Below are the maximum gap near the Fermi level and maximum atomic spin moment of 13 point defects in crystals that contain indium. They were calculated with LDA. The program was CP2K 2026.2. The crystal structures had been relaxed beforehand with a different method, PBEsol.

| crystal | crystal structure | defect | max. gap near the Fermi level (eV) | max. spin moment of an atom (μB) |
|---|---|---|---|---|
| KInTe2 | I4/mcm | Ti-doped, cell of 32 atoms | 0.9 | 0.9 |
| GaInP2 | R3m | Ti-doped, cell of 28 atoms | 0.9 | 0.8 |
| Al2In5N7 | C2 | Al vacancy, cell of 27 atoms | 0.3 | 0.7 |
| GaInN2 | P-4m2 | Ga vacancy, −0.5% biaxial strain in the (001) plane, cell of 31 atoms | 0.3 | 0.6 |
| Al2GaInO6 | Cm | Pb-doped, cell of 40 atoms | 1.3 | 0.4 |
| Sc3GaInN5 | Cm | N interstitial, cell of 31 atoms | 0.4 | 0.4 |
| ScInN2 | P2/m | In vacancy (site 1 of 2), cell of 23 atoms | 1.5 | 0.3 |
| ScInSi2O7 | C2 | In interstitial, cell of 34 atoms | 1.4 | 0.3 |
| ScZnInO4 | R3m | Zn-on-Sc antisite, cell of 28 atoms | 1.6 | 0.2 |
| ScGaIn2O6 | R3 | Cd-doped, cell of 40 atoms | 1.9 | 0.1 |
| ScIn3O6 | R3 | 8.33% Cd | 1.8 | 0.1 |
| Sc2GaInO6 | R3 | Zn-doped, cell of 40 atoms | 3.0 | 0.1 |
| GaInO3 | R32 | Zn-doped, cell of 40 atoms | 1.5 | 0.1 |

Of the crystals in the table, 7 contain oxygen. For these, the maximum atomic spin moment averages 0.2 μB. For the rest, it averages 0.6 μB. In most cases, the crystal with the larger maximum gap near the Fermi level has the smaller maximum atomic spin moment. Compare Ti-doped KInTe2 with the Ga vacancy in GaInN2. The maximum gap near the Fermi level is larger for Ti-doped KInTe2 (0.9 eV against 0.3 eV). The maximum atomic spin moment is larger for Ti-doped KInTe2 (0.9 μB against 0.6 μB). This runs against the tendency.